We calculated the maximum atomic spin moment and gap between filled and empty levels of 8 lead-doped crystals that contain oxygen with PBEsol, using the unnamed code, and the results are given below.

\begin{tabular}{lrrrr}
\hline
crystal & crystal structure & defect & max. spin moment of an atom (μB) & gap between filled and empty levels (eV) \\
\hline
NiO & R-3m & Pb-doped, cell of 28 atoms & 1.33 & 0.107 \\
Lu3GaO6 & R-3 & Pb-doped, cell of 40 atoms & 0.15 & 0.057 \\
ScVO4 & I4\_1/a & Pb-doped, cell of 24 atoms & 0.10 & 0.000 \\
NaMgBO3 & C2/c & Pb-doped, cell of 36 atoms & 0.15 & 0.455 \\
GeNi2O4 & spinel & Pb-doped, cell of 28 atoms & 1.54 & 0.000 \\
LaAlO3 & R-3c & Pb-doped, cell of 40 atoms & 0.15 & 0.000 \\
In2Si2O7 & C2/m & Pb-doped, cell of 33 atoms & 0.19 & 0.025 \\
LaGaO3 & R-3c & Pb-doped, cell of 40 atoms & 0.19 & 0.048 \\
\hline
\end{tabular}

No clear relation between gap between filled and empty levels and maximum atomic spin moment showed up in this table. Pb-doped GeNi2O4 had the largest maximum atomic spin moment, 1.54 μB, and Pb-doped ScVO4 the smallest, 0.10 μB.